### Point defects in crystals that contain oxygen, calculated distance to the site's neighbours and change in volume per atom

For 9 point defects in crystals that contain oxygen, the distance to the site's neighbours and change in volume per atom were calculated with PBEsol in VASP. The values are given below.

<table>
<tr><th>crystal</th><th>crystal structure</th><th>defect</th><th>mean distance to neighbours (Å)</th><th>change in volume (%)</th></tr>
<tr><td>MgTiAl2O6</td><td>P-3m1</td><td>Li-doped, cell of 40 atoms</td><td>2.100</td><td>0.18</td></tr>
<tr><td>CdO</td><td>wurtzite</td><td>Y-doped, −1% biaxial strain in the (0001) plane, cell of 36 atoms</td><td>2.141</td><td>0.43</td></tr>
<tr><td>Ca3SiO</td><td>Imma</td><td>25% N</td><td>2.320</td><td>1.13</td></tr>
<tr><td>ScZnInO4</td><td>R3m</td><td>Cl-doped, cell of 28 atoms</td><td>2.446</td><td>4.78</td></tr>
<tr><td>MgRh2O4</td><td>spinel</td><td>Sb-doped, cell of 28 atoms</td><td>2.152</td><td>3.71</td></tr>
<tr><td>W3MoO12</td><td>P4mm</td><td>Nb-doped, cell of 32 atoms</td><td>1.920</td><td>0.93</td></tr>
<tr><td>LiAlO2</td><td>P4_12_12</td><td>12.5% Cd</td><td>2.294</td><td>5.20</td></tr>
<tr><td>IrO2</td><td>rutile</td><td>12.5% Ga, +0.75% biaxial strain in the (001) plane</td><td>1.977</td><td>-0.60</td></tr>
<tr><td>MgZnSn4O10</td><td>Amm2</td><td>10% N</td><td>2.128</td><td>0.48</td></tr>
</table>

The change in volume per atom and the distance to the site's neighbours tend to increase together. Nb-doped W3MoO12 and Li-doped MgTiAl2O6 run against this. Nb-doped W3MoO12 has the larger change in volume per atom (0.93 % against 0.18 %), but its distance to the site's neighbours, 1.920 Å, is smaller than the 2.100 Å of Li-doped MgTiAl2O6. Cl-doped ScZnInO4 has the largest distance to the site's neighbours (2.446 Å) and Nb-doped W3MoO12 the smallest distance to the site's neighbours (1.920 Å).